Calculated mean nearest-neighbour distance and Fermi velocity of crystals that contain palladium

The mean nearest-neighbour distance and Fermi velocity shown below were not measured but calculated, with PBE in the unnamed plane-wave code, for 10 crystals that contain palladium.

```
crystal            mean nearest-neighbour distance (Å)  mean Fermi velocity (×10⁵ m/s)
Co2PdPt (Pmmm)                                   2.653                            2.94
NiPd (CsCl type)                                 2.586                            3.01
PdPt (R-3m)                                      2.789                            3.33
NiPdW2 (Pmmm)                                    2.629                            3.34
ZnNiAgPd (Cm)                                    2.663                            4.29
PdPtTe2 (P-3m1)                                  2.821                            5.58
Cd2PdPt (C2/m)                                   2.830                            6.50
In2PdPt (C2/m)                                   2.821                            7.97
AgAu2Pd (F-43m)                                  2.822                            9.01
Zn2AuPd (Heusler)                                2.706                           11.25
```

As a rule of thumb for this table, a higher Fermi velocity mostly comes with a larger mean nearest-neighbour distance, even if not every pair of crystals follows it. An exception can be found in Zn2AuPd and Cd2PdPt. With 11.25 ×10⁵ m/s, Zn2AuPd has a higher Fermi velocity than Cd2PdPt with 6.50 ×10⁵ m/s, yet its mean nearest-neighbour distance (2.706 Å) is smaller than the mean nearest-neighbour distance of Cd2PdPt (2.830 Å). If we sort the table by mean nearest-neighbour distance, Cd2PdPt comes out on top with 2.830 Å, and NiPd sits at the bottom with 2.586 Å.